Volume per atom, formation energy and effective hole mass in crystals of 5 elements

The table lists volume per atom, formation energy and effective hole mass for 8 crystals of 5 elements. All values were calculated with PBE+D3(BJ) in SIESTA 5.4.2.

| crystal | structure | volume per atom (Å³) | formation energy (eV/atom) | hole mass (mₑ) |
|---|---|---|---|---|
| MgZnSiGeO6 | R3 | 9.6 | -2.17 | 2.9 |
| Mg2Zn3SnSe3S3 | P31m | 23.7 | -0.82 | 1.2 |
| Zn6AlGa2BN8 | P1 | 13.2 | -0.29 | 1.0 |
| MgZnCdS2O | Cmc2_1 | 18.4 | -1.25 | 0.7 |
| MgZn3Sn2Se3S3 | P31m | 25.0 | -0.64 | 0.4 |
| Cs2AgBiI4Br2 | I4/mmm | 41.8 | -1.31 | 0.4 |
| Al2GaIn3Se4S2 | Cm | 25.8 | -0.63 | 0.3 |
| Mg2ZnHgTe3Se | Pm | 30.3 | -0.53 | 0.2 |

Mostly, the volume per atom is smaller in crystals whose effective hole mass is larger. Cs2AgBiI4Br2 and Al2GaIn3Se4S2 go against this. Cs2AgBiI4Br2 has the larger effective hole mass (0.4 mₑ against 0.3 mₑ), yet its volume per atom is larger: 41.8 Å³ against 25.8 Å³. Of all entries, MgZnSiGeO6 shows the largest effective hole mass (2.9 mₑ) and Mg2ZnHgTe3Se the smallest (0.2 mₑ).